The table lists the minimum optical phonon frequency, mean nearest-neighbour distance and maximum zone-centre phonon frequency without LO shift of 20 crystals of space group P-6m2, calculated with PET-MAD-S 1.6 in UPET.

```
crystal    min. optical phonon at Γ (cm⁻¹)  mean nearest-neighbour distance (Å)  max. phonon at Γ, no LO shift (cm⁻¹)
In3Cd2Ag3                               37                                2.965                                 150.6
Rh9Mo                                   39                                2.678                                 244.6
La2AlAs3                               -37                                2.932                                 254.2
BaAlSn                                  12                                3.037                                 295.0
LiInAsCl                              -126                                2.529                                 297.1
LuZn3As2P                               27                                2.386                                 364.0
Y2MgGeS6                               -53                                2.516                                 370.6
TaNbSi2                                 63                                2.498                                 463.7
Ti2P4Te                               -213                                2.419                                 475.3
ScV2N2Cl                               134                                2.064                                 522.8
ZrNbRuC                                 41                                2.367                                 554.1
La2Be3Sb4                               26                                2.576                                 556.6
Zr4CdGeC2                               61                                2.486                                 566.3
Ta2Nb3C5                                32                                2.268                                 580.8
Sc3InN4                                138                                2.150                                 591.9
Ru2Mo3N5                              -147                                2.106                                 667.3
HfNbC2                                 158                                2.268                                 680.2
HfInN2F                               -108                                2.113                                 767.4
Na2TlBC2                              -139                                2.245                                 784.1
BeSiN2                                -411                                1.681                                1063.8
```

As a tendency, the mean nearest-neighbour distance decreases as the maximum zone-centre phonon frequency without LO shift increases, so crystals with a higher maximum zone-centre phonon frequency without LO shift mostly show a smaller mean nearest-neighbour distance. La2Be3Sb4 goes against this tendency: its maximum zone-centre phonon frequency without LO shift is higher than that of LuZn3As2P (556.6 cm⁻¹ against 364.0 cm⁻¹), yet its mean nearest-neighbour distance is larger (2.576 Å against 2.386 Å). The phonon frequencies are listed in the table, where imaginary frequencies are written as negative numbers. Any such value means the structure is not stable in this form.